The table lists the elastic constant C13 and density of 11 crystals that contain silicon, as calculated with rev-vdW-DF2 in CP2K 2026.2. The mean atomic mass is included for reference and follows from the formula rather than from the calculations.

```
crystal       structure  C13 (GPa)  density (g/cm³)  mean atomic mass (u)
Ta2Si      antifluorite        159             11.8                 130.0
SiPbC2            P-6m2          6              5.7                  64.8
Si3Ge5Pb2         I-4m2         34              5.5                  86.2
Zr2Si              R-3m         81              5.4                  70.2
SiSnC2            P-6m2          5              4.0                  42.7
Ti2Si              R-3m         90              4.0                  41.3
SiSeS              P3m1         10              3.9                  46.4
SiGe               R-3m         29              3.8                  50.4
TiSiC2            P-6m2         52              3.6                  25.0
GeSiC2            P-6m2          3              3.4                  31.2
SiC3              P-4m2        130              3.3                  16.0
```

Across these crystals, the density gives no clear indication of the elastic constant C13. The lowest elastic constant C13 was calculated for GeSiC2 and the highest for Ta2Si, with values of 3 GPa and 159 GPa respectively.